Listed here are 9 crystals of the CsCl type with their density, lattice parameter a and density of states near the Fermi level. The values were calculated with TPSS, using VASP.

```
crystal,density (g/cm³),a (Å),DOS within 0.2 eV of the Fermi level (states/eV per atom)
CoRu,10.816,2.91,1.533
TiPt,12.806,3.16,1.427
TiNi,6.696,2.98,1.383
YCu,6.174,3.45,0.584
YRh,8.030,3.41,0.528
YIr,11.753,3.41,0.518
WMo,14.820,3.15,0.510
PdSn,10.126,3.33,0.452
TiFe,6.849,2.93,0.250
```

The density of states near the Fermi level ranges from 0.250 states/eV per atom for TiFe to 1.533 states/eV per atom for CoRu. Sorting the crystals by lattice parameter a leaves the density of states near the Fermi level without any clear pattern.